For 13 films that contain lithium, we calculated the mean nearest-neighbour distance and surface energy with SevenNet-0 in SevenNet 0.13.0, and the results are gathered in the table below.

```
crystal          crystal structure    film  mean nearest-neighbour distance (Å)  surface energy (J/m²)
Li2SiO3(110)                Cmc2_1   4.7 Å                                1.704                  0.927
LiYGa4(11-20)                P-6m2   4.4 Å                                2.740                  0.794
LiFeP(100)                  P4/nmm   9.2 Å                                2.322                  1.117
Li3LaSeC(11-20)               P3m1   8.1 Å                                2.256                  0.328
NaLiAl2O4(010)                C2/m   5.7 Å                                1.877                  1.321
Li2GaIr(110)                 F-43m   4.2 Å                                2.464                  0.785
LiHg3(0001)               P6_3/mmc   7.2 Å                                3.105                  0.157
Li2S(110)             antifluorite  16.1 Å                                2.439                  0.445
Li4Mg(100)                    C2/m  20.5 Å                                2.852                  0.362
Li3Al2GaO6(100)               C2/m  13.0 Å                                1.918                  1.816
Li2Au3Sn(010)                 C2/m   8.4 Å                                2.738                  0.537
LiOsO3(11-20)                  R3c  10.1 Å                                1.900                  0.933
LiNbO3(11-20)                  R3c  10.4 Å                                1.903                  0.899
```

Li3Al2GaO6(100) has the highest surface energy of the table, 1.816 J/m². At the other end is LiHg3(0001), with 0.157 J/m². There is a general tendency for the surface energy to be lower in crystals whose mean nearest-neighbour distance is larger. Not every pair follows this. Although LiYGa4(11-20) has a larger mean nearest-neighbour distance than Li3LaSeC(11-20) (2.740 Å against 2.256 Å), its surface energy is higher (0.794 J/m² against 0.328 J/m²). Li3Al2GaO6(100) and LiOsO3(11-20) have nearly the same mean nearest-neighbour distance (1.918 Å and 1.900 Å), yet their values of surface energy differ clearly: 1.816 J/m² against 0.933 J/m².